Below are the maximum gap near the Fermi level, outward shift of the neighbours and maximum shift of a host atom of 17 point defects in crystals that contain silicon. Every value was computed with r2SCAN using the unnamed plane-wave code.

| crystal | crystal structure | defect | max. gap near the Fermi level (eV) | mean outward shift of neighbours (Å) | max. shift of a host atom (Å) |
|---|---|---|---|---|---|
| Si6GeSnO16 | C2 | O vacancy (site 2 of 8), cell of 23 atoms | 4.2 | -0.3 | 0.981 |
| SiTe2 | – | Te vacancy (site 2 of 2), sheet, cell of 23 atoms | 1.7 | 0.0 | 0.658 |
| Ga4SiSnO10 | Amm2 | O vacancy (site 4 of 6), cell of 47 atoms | 2.1 | 0.0 | 0.645 |
| ZrSiC2 | P3m1 | Si vacancy (site 2 of 2), cell of 31 atoms | 1.1 | 0.5 | 0.562 |
| Si2GeSnO8 | P1 | O vacancy (site 6 of 8), cell of 23 atoms | 3.9 | -0.3 | 0.554 |
| Zn2SiGeAs4 | I-4 | As vacancy, cell of 39 atoms | 0.5 | 0.0 | 0.406 |
| Si3SnO8 | Immm | O vacancy (site 2 of 3), cell of 47 atoms | 3.1 | 0.1 | 0.310 |
| Cd2SiGeO6 | R3 | Cd-on-Ge antisite, cell of 40 atoms | 1.8 | 0.2 | 0.282 |
| TiSiN2O | Cc | O vacancy, cell of 39 atoms | 1.9 | -0.2 | 0.277 |
| SiGe2Sn3N8 | Pm | Sn-on-Ge antisite (site 2 of 2), cell of 28 atoms | 1.4 | 0.1 | 0.231 |
| Si4GeSnC4 | I-4 | Si-on-Sn antisite, cell of 40 atoms | 1.3 | -0.2 | 0.220 |
| SiGeO4 | Cmmm | O vacancy (next to 2 Ge and 1 Si), cell of 47 atoms | 3.6 | 0.0 | 0.218 |
| Si4SnC5 | I-4m2 | C vacancy (site 3 of 3), cell of 49 atoms | 0.9 | -0.1 | 0.216 |
| MgSiO3 | R3c | Si-on-Mg antisite, cell of 40 atoms | 3.5 | 0.1 | 0.210 |
| SiSn | zinc blende | Si-on-Sn antisite, cell of 32 atoms | 0.7 | -0.2 | 0.186 |
| Si3GeO8 | Immm | Ge-on-Si antisite (site 2 of 2), cell of 48 atoms | 4.8 | 0.1 | 0.077 |
| Ti2Pt2SiGe | R3m | Ge-on-Ti antisite (site 1 of 2), cell of 24 atoms | 0.5 | 0.0 | 0.037 |

Knowing the maximum gap near the Fermi level of a crystal in this table tells one little about its maximum shift of a host atom. Of the crystals in the table, 9 contain oxygen. Their mean maximum gap near the Fermi level is 3.2 eV, while that of the others is 1.0 eV.